These are calculated values, not measured ones: Drude plasma energy, product of resistivity and mean free path and formation energy for 6 crystals with the rock-salt structure, computed with RPBE using VASP 6.6.1.

| crystal | Drude plasma energy (eV) | resistivity × mean free path (×10⁻¹⁶ Ω m²) | formation energy (eV/atom) |
|---|---|---|---|
| HfC | 3.563 | 27.268 | -1.01 |
| TiC | 3.578 | 23.672 | -0.87 |
| NbC | 7.364 | 7.259 | -0.62 |
| TiN | 7.488 | 6.147 | -1.54 |
| ZrN | 8.603 | 6.772 | -1.58 |
| HfN | 9.020 | 6.694 | -1.56 |

There is a tendency for the Drude plasma energy to be lower where the formation energy is higher. Compare NbC with HfC: at -0.62 eV/atom against -1.01 eV/atom, the formation energy of NbC is higher, while its Drude plasma energy of 7.364 eV is higher than the 3.563 eV of HfC. Of these crystals, 3 contain carbon. Their mean formation energy is -0.83 eV/atom, while the others have a mean of -1.56 eV/atom. Along TiN -1.54 eV/atom, ZrN -1.58 eV/atom, HfN -1.56 eV/atom, with a single element swapped down the group, the formation energy does not change steadily in either direction.